Calculated density, mean nearest-neighbour distance and formation energy for crystals that contain bismuth

This table records the calculated density, mean nearest-neighbour distance and formation energy for 12 crystals that contain bismuth. All calculations were done with PET-MAD-S 1.6 in UPET 0.3.1.

```
crystal             density (g/cm³)  mean nearest-neighbour distance (Å)  formation energy (eV/atom)
AuPd2Bi (Heusler)            14.040                                 2.88                      -0.191
InBi2N3 (P-3m1)              10.481                                 2.46                       0.566
KYPt2Bi2 (Pmm2)               9.667                                 2.87                      -0.540
Bi2Se3 (R-3m)                 7.925                                 2.91                       0.083
B2BiAs (P-4m2)                7.493                                 2.18                       0.440
SnBi2Se4 (I-4m2)              6.903                                 2.93                      -0.336
BiSeI (Pnma)                  6.562                                 2.89                      -0.570
Ge4Bi3SbTe10 (Pm)             6.462                                 2.84                      -0.099
Mg3Bi2 (P-3m1)                5.832                                 2.96                      -0.317
Cs2AgBiBr6 (Fm-3m)            4.845                                 3.05                      -1.423
Rb3Bi (P6_3/mmc)              3.920                                 3.76                      -0.401
K6BiSb (P-6m2)                2.657                                 3.57                      -0.555
```

InBi2N3 gave the highest formation energy of all the crystals listed (0.566 eV/atom), and Cs2AgBiBr6 gave the lowest formation energy (-1.423 eV/atom). On the whole, the formation energy was lower where the mean nearest-neighbour distance was larger, although the tendency was not strict. Against this tendency, Bi2Se3 had a larger mean nearest-neighbour distance than KYPt2Bi2 (2.91 Å against 2.87 Å) but a formation energy that was higher (0.083 eV/atom against -0.540 eV/atom).